## Computed net spin moment per atom, density of states near the Fermi level and Fermi velocity of crystals that contain aluminium

Here are net spin moment per atom, density of states near the Fermi level and Fermi velocity for 13 crystals that contain aluminium. The calculations used PBE and were carried out in SIESTA. Geometries were taken from a PBEsol relaxation done beforehand.

```
crystal   structure  net moment per atom (μB)  DOS within 0.2 eV of the Fermi level (states/eV per atom)  mean Fermi velocity (×10⁵ m/s)
AlFe3         Fm-3m                      1.49                                                      0.822                             2.7
AlFe2Co      P4/mmm                      1.44                                                      0.934                             2.5
Mn2ZnAl      P4/mmm                      1.29                                                      0.673                             3.7
AlFe2Ir      P4/mmm                      1.08                                                      0.813                             2.6
AlCo2Ru     Heusler                      1.02                                                      0.694                             3.3
MnAlAu2     Heusler                      0.97                                                      0.387                             8.2
MnAlCd2     Heusler                      0.90                                                      0.556                             5.0
AlCo2Mo     Heusler                      0.67                                                      0.883                             2.4
AlCo           R-3m                      0.34                                                      0.906                             3.3
AlCoAu         P3m1                      0.32                                                      0.735                             3.1
AlCoNi         I4mm                      0.31                                                      1.396                             1.8
AlCoNiCu      I-4m2                      0.26                                                      1.209                             1.8
Al2CoNi        P2/m                      0.18                                                      0.697                             3.4
```

The net spin moment per atom ranges from 0.18 μB for Al2CoNi to 1.49 μB for AlFe3. No clear trend links density of states near the Fermi level and net spin moment per atom in these data. AlCo2Ru and Al2CoNi have nearly the same density of states near the Fermi level, 0.694 states/eV per atom and 0.697 states/eV per atom. Their net spin moments per atom differ clearly, at 1.02 μB and 0.18 μB.